## Worked example with crystals that contain arsenic and their band gaps

For this exercise we took 8 crystals that contain arsenic and calculated their band gaps with PBE+D3, using VASP. The results are in the table. The structures used here came from an earlier relaxation with PBEsol. The column with the mean atomic mass was taken from the formulas, not from the calculations.

```
crystal       structure  mean atomic mass (u)  band gap (eV)
GaInSbAs             Cm                 95.31            0.0
Ga2In2Sb2AsP         Cm                 89.81            0.0
AlIn6As7          I-4m2                 88.60            0.0
Sr3As4             Fdd2                 80.36            0.6
Ga3InAs4          P-43m                 77.96            0.2
Ga2In2AsP3           Cm                 67.12            0.7
GaAlAs2             R3m                 61.64            0.8
Al3As2P            P3m1                 43.63            1.4
```

Next we compared the mean atomic mass with the band gap. Crystals with a higher mean atomic mass mostly had a smaller band gap, though not in every case. Not all crystals followed this. Compared with Ga3InAs4, Sr3As4 had a higher mean atomic mass, 80.36 u against 77.96 u, and still a larger band gap, 0.6 eV against 0.2 eV. Averaged over the 5 crystals that contain indium, the band gap was 0.2 eV. Averaged over the others, it was 0.9 eV.